## Overview of outward shift of the neighbours, defect formation energy and gap between filled and empty levels in point defects in crystals that contain aluminium

All 7 point defects in crystals that contain aluminium in the table were calculated in VASP with r2SCAN+D3(BJ), and the outward shift of the neighbours, defect formation energy and gap between filled and empty levels given are the resulting values.

| crystal | crystal structure | defect | mean outward shift of neighbours (Å) | defect formation energy (eV) | gap between filled and empty levels (eV) |
|---|---|---|---|---|---|
| AlPSe4 | I222 | Se-on-P antisite, cell of 36 atoms | 0.218 | 2.39 | 0.3 |
| AlSe | C2/m | Al vacancy, cell of 35 atoms | -0.425 | 1.21 | 0.0 |
| Al2Te3 | R3 | Te vacancy (site 3 of 4), cell of 29 atoms | -0.323 | 2.82 | 0.2 |
| Al4Se3S | P3m1 | Se-on-S antisite, cell of 32 atoms | 0.048 | 0.40 | 1.5 |
| Al2CdSnO6 | P-3m1 | O vacancy (next to 3 Al), cell of 29 atoms | -0.042 | 7.02 | 0.1 |
| ScAlCl6 | R3 | Cl-on-Al antisite, cell of 32 atoms | 0.261 | 9.25 | 0.8 |
| Al2PN | R3m | P vacancy, cell of 51 atoms | -0.218 | 1.67 | 0.0 |

Of all the entries, the Cl-on-Al antisite in ScAlCl6 comes out with the largest outward shift of the neighbours (0.261 Å) and the Al vacancy in AlSe with the smallest outward shift of the neighbours (-0.425 Å). A larger outward shift of the neighbours tends to go with a larger gap between filled and empty levels, although not in every case. This does not hold for the Se-on-P antisite in AlPSe4 and the Se-on-S antisite in Al4Se3S. The outward shift of the neighbours of the Se-on-P antisite in AlPSe4 is larger (0.218 Å against 0.048 Å), but its gap between filled and empty levels of 0.3 eV is smaller than the 1.5 eV of the Se-on-S antisite in Al4Se3S. The defects carry no charge, and atoms are exchanged with the pure elements when computing their energies.